For 7 crystals of three elements, the minimum direct gap, Debye temperature, elastic constant C12 and refractive index were calculated with PBEsol, using Quantum ESPRESSO, and are collected in the table that follows.

\begin{tabular}{lrrrrr}
\hline
crystal & structure & minimum direct gap (eV) & elastic Debye temperature (K) & C12 (GPa) & long-wavelength refractive index \\
\hline
NaAsF6 & R-3 & 5.120 & 211.2 & -3 & 1.365 \\
KHCl2 & I4/mcm & 5.504 & 242.8 & 16 & 1.616 \\
AlInO3 & P6\_3/mmc & 2.659 & 595.6 & 154 & 1.992 \\
SrHfO3 & cubic perovskite & 4.084 & 510.0 & 75 & 2.088 \\
ZnGeN2 & I-42d & 1.606 & 591.0 & 139 & 2.478 \\
Hf2SN2 & P6\_3/mmc & 1.940 & 391.6 & 171 & 2.946 \\
SrMg2Sb2 & P-3m1 & 1.540 & 269.7 & 26 & 3.197 \\
\hline
\end{tabular}

The highest Debye temperature in the table belongs to AlInO3 (595.6 K), the lowest to NaAsF6 (211.2 K). A general tendency may be observed here: the higher the elastic constant C12, the higher, as a rule, the Debye temperature. The tendency does not hold in every case. Compare Hf2SN2 and ZnGeN2: the former has the higher elastic constant C12 (171 GPa against 139 GPa), but its Debye temperature is lower (391.6 K against 591.0 K).